# Computed band gap and formation energy of selected crystals of space group I-4

For 9 crystals of space group I-4, the table reports the band gap and formation energy, computed at the r2SCAN level in GPAW 26.7.0.

| crystal | band gap (eV) | formation energy (eV/atom) |
|---|---|---|
| Ga4InP5 | 2.0 | -0.48 |
| Ti2SiGeO8 | 2.9 | -2.70 |
| BaCaZrHfO6 | 4.4 | -3.57 |
| TiSiO4 | 4.6 | -3.03 |
| TiAlAgTe4 | 0.9 | -0.48 |
| Be2GeSnBi4 | 0.0 | 0.19 |
| SiSnPb2Sb4 | 0.0 | 0.20 |
| Zn2SiSnBi4 | 0.0 | 0.12 |
| Li2ZnSnS4 | 2.7 | -1.07 |

As a tendency, the band gap is smaller for crystals whose formation energy is higher. The tendency does not hold for TiSiO4 and BaCaZrHfO6. Although the formation energy of TiSiO4 is higher (-3.03 eV/atom compared with -3.57 eV/atom), its band gap, 4.6 eV, is larger than that of BaCaZrHfO6, 4.4 eV.

Not every crystal listed here has necessarily been made, and calculations of this kind cannot establish whether it can be. Some are known only on paper.